**Computed band gaps for a set of crystals that contain oxygen**

For 20 crystals that contain oxygen, the band gaps were calculated with revPBE, using ABINIT 10.8.3. The table collects the results. The crystal structures had been relaxed with r2SCAN before these calculations. The column of mean atomic masses is derived from the formulas rather than computed.

| crystal | band gap (eV) | mean atomic mass (u) |
|---|---|---|
| MgZrO3 (Cm) | 3.08 | 32.71 |
| Si2GeO6 (C222) | 4.94 | 24.98 |
| Sr3ZrHf2O9 (P4/mmm) | 3.57 | 57.00 |
| Ba2PbBiO6 (C2/m) | 0.00 | 78.68 |
| SiGeO4 (Imm2) | 4.37 | 27.45 |
| BaHgO2 (R-3m) | 2.49 | 92.48 |
| ZrNbO4 (P-4m2) | 0.00 | 41.35 |
| HfO2 (fluorite) | 3.95 | 70.16 |
| ZrTi3O8 (P-4m2) | 2.13 | 30.23 |
| TiO2 (fluorite) | 1.17 | 26.62 |
| CeO2 (fluorite) | 1.91 | 57.37 |
| BaPbO3 (Imma) | 0.24 | 78.51 |
| LuNbO4 (I4_1/amd) | 4.12 | 55.31 |
| Lu2TaNbO8 (I-4m2) | 4.35 | 62.65 |
| SnO2 (fluorite) | 0.27 | 50.24 |
| MgZnO2 (R3m) | 1.92 | 30.42 |
| Hf3SnO8 (P-4m2) | 2.79 | 65.18 |
| CaZnO2 (R3m) | 1.83 | 34.36 |
| ZrO2 (fluorite) | 3.39 | 41.07 |
| Sr3ZrTi2O9 (P4/mmm) | 1.88 | 39.59 |

For these crystals, the mean atomic mass and the band gap appear unrelated.

Band gaps calculated with revPBE are usually smaller than measured ones.